**Point defects in crystals that contain nitrogen: change in volume per atom and distance to the site's neighbours**

Here we look at 11 point defects in crystals that contain nitrogen. Their change in volume per atom and distance to the site's neighbours were calculated in SevenNet with SevenNet-l3i5, and the table below shows the results.

| crystal | crystal structure | defect | change in volume (%) | mean distance to neighbours (Å) |
|---|---|---|---|---|
| AlB5N6 | Cm | P-doped, cell of 48 atoms | 2.8 | 1.864 |
| NbMoN2 | Imm2 | 6.25% S | 2.5 | 2.396 |
| Ta2Nb2CN3 | P3m1 | 12.5% Bi | 2.5 | 2.458 |
| Y2CN2O2 | P6_3/mmc | Si-doped, cell of 42 atoms | 2.1 | 1.580 |
| Zr2Hf3N5 | R-3m | Sn-doped, cell of 30 atoms | 1.9 | 2.449 |
| Cu3NF3 | Pm-3m | O-doped, cell of 28 atoms | 1.0 | 2.174 |
| ScN | rock salt | Zr-doped, cell of 32 atoms | 0.7 | 2.255 |
| InAlN2 | I-42d | Sn-doped, cell of 32 atoms | 0.4 | 2.174 |
| TaN | NiAs type | C-doped, cell of 36 atoms | 0.3 | 2.200 |
| La3InN | P4/mmm | 25% Bi, −1.2% biaxial strain in the (001) plane | 0.3 | 3.645 |
| InN | wurtzite | Ga-doped, cell of 36 atoms | -1.7 | 2.007 |

As for the distance to the site's neighbours, the two ends of the range are marked by La3InN with 25% Bi with 3.645 Å and by Si-doped Y2CN2O2 with 1.580 Å. If you compare the change in volume per atom with the distance to the site's neighbours, you will not find a consistent pattern in this table.